**Calculated band gaps of crystals that contain nitrogen**

Using TPSS as implemented in VASP 6.6.1, the band gaps were calculated for 11 crystals that contain nitrogen. The results are shown below. The atomic positions and cell shapes come from an earlier relaxation with PBEsol. Keep in mind that the mean atomic mass needs no calculation of this kind, since the formula alone fixes it.

\begin{tabular}{lrrr}
\hline
crystal & structure & band gap (eV) & mean atomic mass (u) \\
\hline
Si3N4 & P6\_3/m & 4.44 & 20.04 \\
AlN & wurtzite & 4.20 & 20.49 \\
TiSi5N8 & I-4 & 2.84 & 21.45 \\
Sc3Ga2N5 & C2/m & 1.16 & 34.43 \\
ScAlInN3 & I4mm & 0.84 & 38.13 \\
YSc3GaN5 & Cm & 0.62 & 36.35 \\
Y3Sc2InN6 & Cm & 0.48 & 46.29 \\
Y2Sc3AlN6 & Cm & 0.34 & 35.31 \\
TaMoN2 & P4/mmm & 0.00 & 76.23 \\
Zr3HfCr2N6 & P-62m & 0.00 & 53.35 \\
TaWCN & R3m & 0.00 & 97.70 \\
\hline
\end{tabular}

Here the band gap and the mean atomic mass tend to move in opposite directions. A case that runs against it is ScAlInN3, whose band gap of 0.84 eV exceeds the 0.34 eV of Y2Sc3AlN6, while its mean atomic mass of 38.13 u is higher than the value for Y2Sc3AlN6, 35.31 u.